**Calculated Fermi velocity, formation energy and volume per atom of crystals of space group P-3m1**

I've put the Fermi velocity, formation energy and volume per atom of 9 crystals of space group P-3m1 into the table below. The figures come from LDA calculations run in GPAW.

```
crystal,mean Fermi velocity (×10⁵ m/s),formation energy (eV/atom),volume per atom (Å³)
ZnPtSb2,6.23,-0.28,20.6
HfTaC2,6.06,-0.40,11.9
GeSn,4.60,0.12,27.7
AlAuSe2,3.99,-0.29,19.2
CoPd,3.99,0.07,12.4
NiMo2,3.81,0.24,13.5
NiRu2,3.77,0.16,12.3
CrMoC2,3.09,-0.03,9.1
TiMoC2,3.05,-0.23,10.2
```

The table suggests that the volume per atom tends to be larger in crystals whose Fermi velocity is higher, at least as a rule. The trend breaks down for HfTaC2 and NiMo2. Although HfTaC2 has the higher Fermi velocity of the two (6.06 ×10⁵ m/s and 3.81 ×10⁵ m/s), its volume per atom is smaller than that of NiMo2 (11.9 Å³ and 13.5 Å³). The volume per atom ranges from 9.1 Å³ for CrMoC2 up to 27.7 Å³ for GeSn. If you take the 3 crystals that contain carbon, their mean volume per atom comes to 10.4 Å³, against 17.6 Å³ for the remainder.